The table below lists the density of states near the Fermi level, orbital moment of the most magnetic element and degree of spin polarisation near the Fermi level of 6 crystals that contain palladium, all of which were calculated with LDA in GPAW. All calculations start from structures that had previously been relaxed with PBEsol.

| crystal | DOS within 0.2 eV of the Fermi level (states/eV per atom) | orbital moment of the most magnetic element (μB) | degree of spin polarisation (%) |
|---|---|---|---|
| Fe2PdPt (Pmmm) | 0.662 | 0.083 | 42.2 |
| FeCoPdPt (Pmmm) | 0.803 | 0.092 | 51.4 |
| FeNiPd2 (P4/mmm) | 0.885 | 0.097 | 64.7 |
| Co2PdPt (Pmmm) | 1.196 | 0.087 | 67.6 |
| CoPd (R-3m) | 1.109 | 0.117 | 72.9 |
| Ni2Pd (CdI2 type) | 1.737 | 0.068 | 75.5 |

No consistent trend links the orbital moment of the most magnetic element to the density of states near the Fermi level across these crystals. On average, the orbital moment of the most magnetic element is 0.099 μB among the 3 crystals that contain cobalt, compared with 0.083 μB among the rest of the table. Of all the entries, CoPd shows the highest orbital moment of the most magnetic element, namely 0.117 μB, and Ni2Pd the lowest, namely 0.068 μB.